# Defect formation energy and maximum shift of a host atom across carbon vacancies

Here are calculated defect formation energy and maximum shift of a host atom for 13 carbon vacancies. The calculations were done with PET-MAD-S 1.6 in UPET.

| crystal | crystal structure | defect | defect formation energy (eV) | max. shift of a host atom (Å) |
|---|---|---|---|---|
| Hf2TiC3 | P-3m1 | C vacancy (next to 6 Hf), cell of 23 atoms | 1.497 | 0.08 |
| Hf2TaC3 | P-3m1 | C vacancy (next to 6 Hf), cell of 23 atoms | 1.787 | 0.07 |
| SiC2 | P3m1 | C vacancy (site 1 of 4), −1.2% biaxial strain in the (0001) plane, cell of 23 atoms | 2.223 | 0.27 |
| HfTa4C5 | R-3m | C vacancy (site 1 of 3), cell of 39 atoms | 1.311 | 0.05 |
| Hf4TiC5 | R-3m | C vacancy (site 2 of 3), cell of 39 atoms | 1.475 | 0.09 |
| Ta3NbC4 | Pmmm | C vacancy (site 2 of 3), cell of 31 atoms | 0.555 | 0.07 |
| WSiC2 | R3m | C vacancy (4-fold site), cell of 27 atoms | 0.590 | 0.54 |
| W4MoC5 | Cm | C vacancy (site 5 of 5), cell of 29 atoms | 2.136 | 0.04 |
| ZrHf7C4N4 | Fmm2 | C vacancy (site 1 of 2), cell of 31 atoms | 2.326 | 0.07 |
| ZrHf4C5 | R-3m | C vacancy (site 1 of 3), cell of 29 atoms | 1.158 | 0.13 |
| TiSi4C5 | R3m | C vacancy (site 5 of 5), cell of 39 atoms | 3.895 | 0.13 |
| Si2Ge5C5 | Pm | C vacancy (site 5 of 5), cell of 23 atoms | 0.995 | 0.47 |
| W2C | P-31m | C vacancy (site 1 of 2), cell of 26 atoms | 0.953 | 0.03 |

I see no clear relation between defect formation energy and maximum shift of a host atom in this table.

The defect energies assume neutral defects and atoms taken from or given to the pure elements.